Calculations with PET-OMat-S in UPET give the mean nearest-neighbour distance and density shown here. The set holds 11 crystals that contain tin. The mean atomic mass is not a calculated result. It follows from the formula.

| crystal | structure | mean atomic mass (u) | mean nearest-neighbour distance (Å) | density (g/cm³) |
|---|---|---|---|---|
| Si3Ge2SnC2 | Amm2 | 46.53 | 2.09 | 4.58 |
| MoSn3S8 | R-3m | 59.05 | 2.52 | 4.03 |
| SrGaSnH | P3m1 | 69.27 | 2.20 | 5.13 |
| NiCu2Sn | Pmmn | 76.12 | 2.61 | 9.15 |
| NiCuSn | P3m1 | 80.32 | 2.53 | 8.34 |
| NiCuAgSn | R3m | 87.20 | 2.61 | 9.30 |
| Zr4Ge3Sn | P3m1 | 87.69 | 2.72 | 6.54 |
| SrSnSe2 | R-3m | 91.07 | 3.10 | 5.04 |
| CsSnIBrCl | Pmm2 | 98.77 | 3.11 | 3.81 |
| SnPb | P-6m2 | 162.95 | 2.93 | 6.74 |
| Au3SnSb | P2/m | 166.28 | 2.83 | 11.48 |

Mean nearest-neighbour distance spans from 2.09 Å for Si3Ge2SnC2 to 3.11 Å for CsSnIBrCl. So CsSnIBrCl has the largest mean nearest-neighbour distance and Si3Ge2SnC2 the smallest mean nearest-neighbour distance. There is a tendency here. Crystals with a larger mean nearest-neighbour distance mostly show a higher mean atomic mass too. One exception is SrSnSe2 compared with Au3SnSb. The mean nearest-neighbour distance of SrSnSe2 is larger (3.10 Å against 2.83 Å). Its mean atomic mass, 91.07 u, is still lower than the 166.28 u of Au3SnSb.